For this table we took 8 crystals that contain nitrogen and ran PBE calculations in Quantum ESPRESSO to get their mean nearest-neighbour distance and density. The mean atomic mass in the table was not a calculated result. It followed directly from the formula.

```
crystal          mean atomic mass (u)  mean nearest-neighbour distance (Å)  density (g/cm³)
GaIn3As3N (Pm)                  81.62                               2.3499             5.59
Hf2TiN3 (C2/m)                  74.48                               2.1952            11.13
Au4Br3N3 (C2)                  106.96                               2.1860             8.31
Ti4CN3 (C2/m)                   30.69                               2.1231             5.24
AlGaInN3 (I4mm)                 42.26                               2.0162             6.26
Ga8AsN7 (F-43m)                 45.67                               2.0148             5.80
GaAlN2 (Pca2_1)                 31.18                               1.9162             4.62
AlGaN2O8 (C2)                   21.06                               1.4559             3.16
```

For density, the range ran from 3.16 g/cm³ for AlGaN2O8 up to 11.13 g/cm³ for Hf2TiN3. As a tendency rather than a strict rule, the crystals with the higher densities also had the higher mean atomic masses. An exception we marked was AlGaInN3. Its density of 6.26 g/cm³ was higher than the 5.59 g/cm³ of GaIn3As3N, but its mean atomic mass of 42.26 u came out lower than the 81.62 u of GaIn3As3N. Even with heavier atoms, GaIn3As3N ended up less dense than AlGaInN3, since its volume per atom was 24.227 Å³ and that of AlGaInN3 was only 11.211 Å³. Averaged over the 5 crystals that contain gallium, the density came to 5.09 g/cm³, and over the rest to 8.23 g/cm³.